For this screening we calculated the densities of states near the Fermi level of 13 crystals that contain selenium using LDA as implemented in FLEUR, and the results are collected in the table. Before these calculations, all structures had been relaxed with r2SCAN+D3(BJ). One column, the mean atomic mass, is simply worked out from the formula rather than calculated.

<table>
<tr><th>crystal</th><th>DOS within 0.2 eV of the Fermi level (states/eV per atom)</th><th>mean atomic mass (u)</th></tr>
<tr><td>HfTaSe4 (P-3m1)</td><td>0.424</td><td>112.55</td></tr>
<tr><td>PdSe2 (CdI2 type)</td><td>0.418</td><td>88.12</td></tr>
<tr><td>PtSe2 (CdI2 type)</td><td>0.241</td><td>117.67</td></tr>
<tr><td>NbBSe (R-3m)</td><td>0.247</td><td>60.90</td></tr>
<tr><td>TiSnSe4 (P-3m1)</td><td>0.192</td><td>80.41</td></tr>
<tr><td>ZrSnSe2S2 (Cm)</td><td>0.225</td><td>72.00</td></tr>
<tr><td>VSe2 (CdI2 type)</td><td>0.803</td><td>69.63</td></tr>
<tr><td>SnSe2 (R3m)</td><td>0.350</td><td>92.22</td></tr>
<tr><td>GeSnSe4 (P-3m1)</td><td>0.195</td><td>84.54</td></tr>
<tr><td>TaSe2 (P6_3/mmc)</td><td>0.838</td><td>112.96</td></tr>
<tr><td>NiSe2 (P6_3mc)</td><td>0.488</td><td>72.21</td></tr>
<tr><td>PdSe2 (Pnnm)</td><td>0.552</td><td>88.12</td></tr>
<tr><td>HfNbSe4 (P2/m)</td><td>0.437</td><td>97.88</td></tr>
</table>

The density of states near the Fermi level spans from 0.192 states/eV per atom for TiSnSe4 up to 0.838 states/eV per atom for TaSe2. There is no clear link between the mean atomic mass and the density of states near the Fermi level in these results. ZrSnSe2S2 and NiSe2 have nearly the same mean atomic mass (72.00 u and 72.21 u), but their values of density of states near the Fermi level differ clearly: 0.225 states/eV per atom against 0.488 states/eV per atom. Splitting the table helps here: crystals that contain tin (4 of them) average 0.240 states/eV per atom in density of states near the Fermi level, the remaining ones 0.494 states/eV per atom.